Calculated volume per atom, formation energy and minimum direct gap of crystals that contain silicon

Table entries give the volume per atom, formation energy and minimum direct gap for 13 crystals that contain silicon. These values come from rVV10 calculations carried out in Quantum ESPRESSO. Unlike the other columns, the mean atomic mass comes from the formula alone.

\begin{tabular}{lrrrrr}
\hline
crystal & structure & mean atomic mass (u) & volume per atom (Å³) & formation energy (eV/atom) & minimum direct gap (eV) \\
\hline
ZrPtSi & half-Heusler & 105 & 19.584 & -0.9304 & 1.86 \\
HfPtSi & half-Heusler & 134 & 19.396 & -0.9033 & 1.96 \\
TiPtSi & half-Heusler & 90 & 17.412 & -0.8461 & 1.70 \\
YSiTe3 & P-31m & 100 & 33.631 & -0.7199 & 0.93 \\
BaAlSiH & P3m1 & 48 & 21.497 & -0.4899 & 1.18 \\
MgSiAs2 & I-42d & 51 & 24.441 & -0.3028 & 1.22 \\
SiC & zinc blende & 20 & 10.660 & -0.2575 & 4.68 \\
SiC & P6\_3mc & 20 & 10.657 & -0.2570 & 3.29 \\
SiSe2 & CdI2 type & 62 & 22.305 & -0.2388 & 1.02 \\
SiSe2 & C222\_1 & 62 & 28.682 & -0.2384 & 1.72 \\
SiGeP2 & P3m1 & 41 & 23.761 & -0.0603 & 1.24 \\
SiPbP2 & R3m & 74 & 26.701 & 0.0630 & 0.64 \\
SiC3 & P3m1 & 16 & 8.313 & 0.4395 & 3.28 \\
\hline
\end{tabular}

The volume per atom and the minimum direct gap tend to move in opposite directions. The tendency does not hold for SiSe2 (C222_1) and BaAlSiH: SiSe2 (C222_1) has the larger volume per atom, 28.682 Å³ against 21.497 Å³, but a larger minimum direct gap, 1.72 eV against 1.18 eV. The series TiPtSi 17.412 Å³, ZrPtSi 19.584 Å³, HfPtSi 19.396 Å³ shows no steady trend in the volume per atom as one element moves down its group. Averaged over the 3 crystals that contain carbon, the volume per atom is 9.877 Å³. The remaining crystals average 23.741 Å³.